# Electron affinity, surface energy, band gap and mean nearest-neighbour distance of films with (100) faces that contain oxygen

This table holds 13 films with (100) faces that contain oxygen. For each one it gives the electron affinity, surface energy, band gap and mean nearest-neighbour distance, as calculated with r2SCAN in the unnamed plane-wave code.

```
crystal,crystal structure,film,electron affinity (eV),surface energy (J/m²),band gap (eV),mean nearest-neighbour distance (Å)
LiSiNO(100),Pca2_1,10.5 Å,2.0,1.759,4.144,1.6895
TaVO5(100),Pmn2_1,3.8 Å,4.6,0.598,2.613,1.7508
TiWO5(100),Pmn2_1,7.6 Å,4.7,0.575,2.633,1.7691
HfGeO4(100),Cmmm,16.5 Å,6.5,1.147,1.645,1.9065
SrCu2O3(100),Pmmn,8.0 Å,4.2,0.959,0.146,1.9794
SrTiO3(100),I4/mcm,8.3 Å,3.6,1.237,2.832,1.9973
Sr2GaSbO6(100),I4/m,8.3 Å,4.5,1.373,1.715,2.0160
Li2MgZrO4(100),I-4m2,8.4 Å,1.2,1.003,4.360,2.0422
Sr2TiSnO6(100),I4/m,11.3 Å,3.3,1.256,3.237,2.0467
HfO2(100),P4_2/nmc,8.9 Å,1.6,1.715,3.716,2.0501
KLaHf2O6(100),I-42m,8.5 Å,2.0,1.300,4.131,2.1205
LiInO2(100),I4_1/amd,4.3 Å,3.3,0.887,2.347,2.1339
BaY2NiO5(100),Immm,3.7 Å,1.8,1.148,2.210,2.1683
```

The band gap and the electron affinity tend to move in opposite ways. A larger band gap usually comes with a smaller electron affinity. BaY2NiO5(100) and SrTiO3(100) are a counterexample. With 2.832 eV against 2.210 eV, SrTiO3(100) has the larger band gap. But its electron affinity is larger: 3.6 eV, against 1.8 eV for BaY2NiO5(100). The band gap ranges from 0.146 eV for SrCu2O3(100) to 4.360 eV for Li2MgZrO4(100).